Set: 10 crystals of space group C2/m. Quantities: transverse speed of sound, volume per atom and maximum zone-centre phonon frequency without LO shift. Source: SevenNet-l3i5 calculations in SevenNet 0.13.0. The column of mean atomic mass needs no calculation. The formula fixes it.

| crystal | transverse speed of sound (km/s) | volume per atom (Å³) | mean atomic mass (u) | max. phonon at Γ, no LO shift (cm⁻¹) |
|---|---|---|---|---|
| In3WMo2O12 | 3.067 | 12.688 | 50.7 | 762 |
| CrWSi4 | 3.338 | 13.010 | 58.0 | 452 |
| TaPb2BiS6 | 1.397 | 25.593 | 99.7 | 391 |
| NbWSi2Ge2 | 3.267 | 14.991 | 79.7 | 386 |
| Fe9CoPt2 | 1.876 | 12.701 | 79.3 | 271 |
| Ta2As3 | 2.053 | 19.103 | 117.3 | 266 |
| TaGa6W | 1.357 | 15.515 | 97.9 | 210 |
| CoNiAu2Sn4 | 1.547 | 20.147 | 123.3 | 199 |
| Sn5SeS4 | 2.050 | 25.486 | 80.1 | 193 |
| Ta6Nb | 1.118 | 18.322 | 168.4 | 170 |

Top of the range in transverse speed of sound: CrWSi4, 3.338 km/s. Bottom: Ta6Nb, 1.118 km/s. In most cases, where the transverse speed of sound is higher, the mean atomic mass is lower. Compare Ta2As3 and Fe9CoPt2. Ta2As3 has the higher transverse speed of sound, 2.053 km/s against 1.876 km/s. Its mean atomic mass, 117.3 u, is still higher than the 79.3 u of Fe9CoPt2. Split the table by whether the crystals contain tungsten. The 4 that do have a mean transverse speed of sound of 2.757 km/s. The others have 1.673 km/s.